### On the volume per atom, density and band gap of crystals that contain oxygen

Calculations with PBE+D3(BJ) in ABINIT provide the volume per atom, density and band gap of 14 crystals that contain oxygen, which are set out in the table below.

```
crystal     structure  volume per atom (Å³)  density (g/cm³)  band gap (eV)
In2IBrO2         P4mm                  21.0              6.2           0.00
InBiO2           P4mm                  18.2              8.1           0.00
KClO3             R3m                  16.6              2.4           5.04
CuSnO2           P4mm                  15.4              5.8           0.00
GaInO2          P-6m2                  14.9              6.0           0.00
GaCuO2           P4mm                  12.2              5.6           0.00
Ge2CO2          I-4m2                  12.2              5.2           1.47
ZnO       zinc blende                  12.0              5.6           0.66
LuAlO3           R-3c                  10.1              8.2           5.00
ZnO         rock salt                   9.9              6.8           0.86
MgO         rock salt                   9.3              3.6           4.81
SiO2           rutile                   7.8              4.2           5.38
SiO2         fluorite                   7.8              4.2           2.03
AlHO2            Pnma                   7.4              3.4           5.92
```

On the whole, crystals with a larger volume per atom tend to have a smaller band gap, although the tendency is not without exceptions. An exception can be seen in KClO3 compared with ZnO (zinc blende), since KClO3 has a larger volume per atom (16.6 Å³ as opposed to 12.0 Å³) but a larger band gap (5.04 eV as opposed to 0.66 eV). The largest volume per atom in the table is found for In2IBrO2, namely 21.0 Å³, and the smallest for AlHO2, namely 7.4 Å³. Band gaps calculated with PBE+D3(BJ) are usually smaller than the measured ones.